## Table of films that contain barium with band gap and surface energy

Below are 9 films that contain barium with their band gap and surface energy. All values are calculated: r2SCAN+D3(BJ), run in the unnamed plane-wave code.

| crystal | crystal structure | film | band gap (eV) | surface energy (J/m²) |
|---|---|---|---|---|
| BaBiClO2(100) | Cmcm | 8.7 Å | 2.134 | 1.09 |
| BaMo3Te3(0001) | P6_3/m | 11.4 Å | 0.000 | 0.99 |
| BaCdPF(100) | P4/nmm | 6.6 Å | 1.012 | 0.91 |
| BaCu2As2(100) | I4/mmm | 8.4 Å | 0.000 | 0.88 |
| BaAgBi(11-20) | P6_3/mmc | 9.8 Å | 0.558 | 0.80 |
| BaSe2(010) | C2/c | 7.2 Å | 1.024 | 0.72 |
| Ba3MoO6(010) | C2/m | 6.0 Å | 2.923 | 0.72 |
| Ba2HfSe4(100) | I4/mmm | 12.8 Å | 0.998 | 0.56 |
| BaTiS4(001) | C2/c | 8.3 Å | 1.588 | 0.42 |

There is no obvious link between the surface energy and the band gap in these data.